Fermi velocity, volume per atom and density of states near the Fermi level across crystals of space group Cmmm

The table below lists the Fermi velocity, volume per atom and density of states near the Fermi level of 9 crystals of space group Cmmm, calculated with optB88-vdW in CP2K. We should add that the mean atomic mass does not come from the calculations, since it is fixed by the chemical formula alone.

<table>
<tr><th>crystal</th><th>mean Fermi velocity (×10⁵ m/s)</th><th>volume per atom (Å³)</th><th>DOS within 0.2 eV of the Fermi level (states/eV per atom)</th><th>mean atomic mass (u)</th></tr>
<tr><td>TiMo</td><td>4.634</td><td>15.9</td><td>1.136</td><td>71.91</td></tr>
<tr><td>Ti2AlCu</td><td>2.966</td><td>15.3</td><td>1.075</td><td>46.57</td></tr>
<tr><td>W2SiGe</td><td>6.090</td><td>15.5</td><td>0.739</td><td>117.10</td></tr>
<tr><td>AgMo</td><td>5.540</td><td>16.7</td><td>0.689</td><td>101.91</td></tr>
<tr><td>NbW</td><td>7.703</td><td>17.0</td><td>0.612</td><td>138.37</td></tr>
<tr><td>TiSi</td><td>4.303</td><td>14.8</td><td>0.588</td><td>37.98</td></tr>
<tr><td>NbSi</td><td>6.986</td><td>16.2</td><td>0.551</td><td>60.50</td></tr>
<tr><td>ZrSi</td><td>4.448</td><td>18.6</td><td>0.449</td><td>59.65</td></tr>
<tr><td>TaSi</td><td>8.092</td><td>15.9</td><td>0.427</td><td>104.52</td></tr>
</table>

- In most cases, a crystal with a higher Fermi velocity also has a higher mean atomic mass, though this should be read as a tendency rather than a strict rule.
- The tendency does not hold for NbSi and AgMo. With a higher Fermi velocity (6.986 ×10⁵ m/s against 5.540 ×10⁵ m/s), NbSi still has a lower mean atomic mass (60.50 u against 101.91 u).
- The Fermi velocity is highest for TaSi, where it reaches 8.092 ×10⁵ m/s, and lowest for Ti2AlCu, where it comes to 2.966 ×10⁵ m/s.
- Among the crystals, 3 contain titanium. Their Fermi velocity averages 3.968 ×10⁵ m/s, and that of the others averages 6.476 ×10⁵ m/s.